The table lists the gap between filled and empty levels and maximum atomic spin moment of 8 point defects in crystals that contain oxygen, as calculated with PW91 in SIESTA. Relaxation of the crystal structures had been carried out with PBEsol in advance.

```
crystal    crystal structure                               defect  gap between filled and empty levels (eV)  max. spin moment of an atom (μB)
CO2                   P3_121            B-doped, cell of 27 atoms                                       0.0                             0.114
La2AlFeO6                R-3           Ni-doped, cell of 40 atoms                                       0.0                             3.637
ZrHfO4                  P2_1                              6.25% N                                       0.7                             0.657
GeSn3O8                 Pmmm     F interstitial, cell of 25 atoms                                       0.9                             0.683
CuCrO2                  C2/m  Cr-on-Cu antisite, cell of 32 atoms                                       0.7                             3.884
K5NaSb2O8                 P2                              12.5% N                                       0.8                             0.898
AlFeBi2O6                 R3           Pb-doped, cell of 40 atoms                                       0.0                             4.006
ZrHfSi2O8                I-4           Cl-doped, cell of 24 atoms                                       0.1                             0.542
```

Sorting by the maximum atomic spin moment does not bring the gap between filled and empty levels into any recognisable order.